Crystals of space group I-42m: calculated band gaps

This memo covers 10 crystals of space group I-42m. Their band gaps come from AM05 calculations run in SIESTA 5.4.2 and are given in the table that follows. Keep in mind that the geometries come from an earlier relaxation with PBE. Do not count the mean atomic mass among the computed results. It is fixed by the formula.

```
crystal    band gap (eV)  mean atomic mass (u)
HfNb3S8             0.00                  59.5
LaAl2BiO6           2.47                  49.8
TiAl2PbO6           1.00                  40.5
HfTi3S8             0.26                  48.2
HfSn3S8             0.00                  65.9
Al2GaBN4            2.99                  23.8
LaScAl2O6           3.06                  33.4
LaYAl2O6            3.61                  37.8
LaLuAl2O6           3.80                  46.4
Zr3HfS8             0.83                  59.1
```

In most rows, a higher mean atomic mass is paired with a smaller band gap. Treat this as a tendency, not a rule. LaLuAl2O6 and Al2GaBN4 go against this tendency. The mean atomic mass of LaLuAl2O6 (46.4 u) is higher than that of Al2GaBN4 (23.8 u), yet its band gap (3.80 eV) is larger than the band gap of Al2GaBN4 (2.99 eV). Averaged over the 4 crystals that contain sulfur, the band gap is 0.27 eV, compared with 2.82 eV for the remaining crystals.

Whether all of these crystals can be made is not something these calculations show, and a few exist only on paper.